In the following table I have gathered the ionisation energy, electron affinity, minimum direct gap and surface energy of 7 films with (11-20) faces that contain oxygen, which were obtained from r2SCAN+D3(BJ) calculations carried out in the unnamed code.

```
crystal	crystal structure	film	ionisation energy (eV)	electron affinity (eV)	minimum direct gap (eV)	surface energy (J/m²)
CaRu2O6(11-20)	P-31m	5.2 Å	4.8	4.5	0.295	0.89
LiTaO3(11-20)	R3c	7.7 Å	7.3	3.8	3.598	1.77
KClO3(11-20)	R3m	8.6 Å	6.7	0.9	5.832	0.27
RbSrCO3F(11-20)	P-6m2	10.5 Å	5.6	1.2	4.322	0.60
ScAlO3(11-20)	R3c	7.7 Å	6.8	2.5	4.330	1.95
ZnAlInO4(11-20)	R3m	4.9 Å	5.8	4.1	1.795	1.60
LiSbO3(11-20)	R-3	10.4 Å	7.6	4.8	2.826	1.68
```

In most cases, the crystals with a larger minimum direct gap are the ones whose electron affinity is smaller, so the two properties tend to change in opposite directions. One exception can be seen when comparing ScAlO3(11-20) with RbSrCO3F(11-20). Although ScAlO3(11-20) has the larger minimum direct gap (4.330 eV against 4.322 eV), its electron affinity of 2.5 eV is larger than that of RbSrCO3F(11-20), which is 1.2 eV. Of all the crystals in the table, KClO3(11-20) has the largest minimum direct gap at 5.832 eV, while CaRu2O6(11-20) has the smallest minimum direct gap at 0.295 eV.